This table gives densities of states near the Fermi level for 12 crystals that contain indium. The values are not measured. They were calculated with r2SCAN+D4, using VASP. The crystal structures were relaxed beforehand with a different method, r2SCAN. Only the mean atomic mass does not come from the calculations. It is computed from the formula.

\begin{tabular}{lrr}
\hline
crystal & mean atomic mass (u) & DOS within 0.2 eV of the Fermi level (states/eV per atom) \\
\hline
GaIn3Sb4 (R3m) & 113 & 0.029 \\
In2BSb3 (Imm2) & 101 & 0.046 \\
Ga2InBi2P (I-4m2) & 117 & 0.075 \\
InBSb2 (R3m) & 92 & 0.154 \\
In2Cu3Ag (Amm2) & 88 & 0.233 \\
LiIn (CsCl type) & 61 & 0.281 \\
In4BiSb3 (I4mm) & 129 & 0.314 \\
AlInAs2 (P-3m1) & 73 & 0.323 \\
In2Cu3Bi (Amm2) & 105 & 0.333 \\
GaIn2Te2Se (Immm) & 106 & 0.344 \\
MgGaIn2 (I-4m2) & 81 & 0.355 \\
In3Ag2 (P-3m1) & 112 & 0.377 \\
\hline
\end{tabular}

- In3Ag2 has the highest density of states near the Fermi level, 0.377 states/eV per atom. GaIn3Sb4 has the lowest, 0.029 states/eV per atom.
- Knowing the mean atomic mass of a crystal in this table does not tell us much about its density of states near the Fermi level.
- The mean atomic mass of GaIn3Sb4 is 113 u and that of In3Ag2 is 112 u, almost the same. Their densities of states near the Fermi level, 0.029 states/eV per atom and 0.377 states/eV per atom, differ clearly.